# Comparing density, mean nearest-neighbour distance and minimum direct gap across crystals that contain oxygen

The density, mean nearest-neighbour distance and minimum direct gap shown below were not measured but calculated, with AM05 in SIESTA 5.4.2, for 10 crystals that contain oxygen. One column needs no calculation at all: the mean atomic mass comes straight from the formula of each crystal.

```
crystal           structure  density (g/cm³)  mean nearest-neighbour distance (Å)  minimum direct gap (eV)  mean atomic mass (u)
GeO2                   Pbcn            6.123                                 1.89                    1.348                    35
SiGeSn2O8             P-4m2            2.661                                 1.73                    1.826                    39
ZrO2                 P2_1/c            5.824                                 2.09                    3.553                    41
TaVO5                  P2/m            5.871                                 1.83                    1.052                    45
Cd4SiGeO8              P3m1            5.870                                 1.89                    0.977                    48
LaNbO4                 P2/c            5.999                                 2.00                    3.459                    49
MgHfO3     cubic perovskite            6.276                                 2.19                    1.248                    50
TaNbO5               Pmc2_1            4.891                                 1.86                    2.577                    51
HfSnO4                 Pnc2            8.236                                 2.04                    2.761                    60
Hf3GeO8                 R3m            3.713                                 1.85                    5.114                    61
```

If we sort the table by mean nearest-neighbour distance, MgHfO3 comes out on top with 2.19 Å, and SiGeSn2O8 sits at the bottom with 1.73 Å. There is a clear trend between the density and the mean nearest-neighbour distance. On the whole, the crystals with a higher density also show a larger mean nearest-neighbour distance. The comparison of GeO2 with ZrO2 goes against the trend. Although GeO2 has the higher density of the two, 6.123 g/cm³ rather than 5.824 g/cm³, its mean nearest-neighbour distance is smaller: 1.89 Å against 2.09 Å.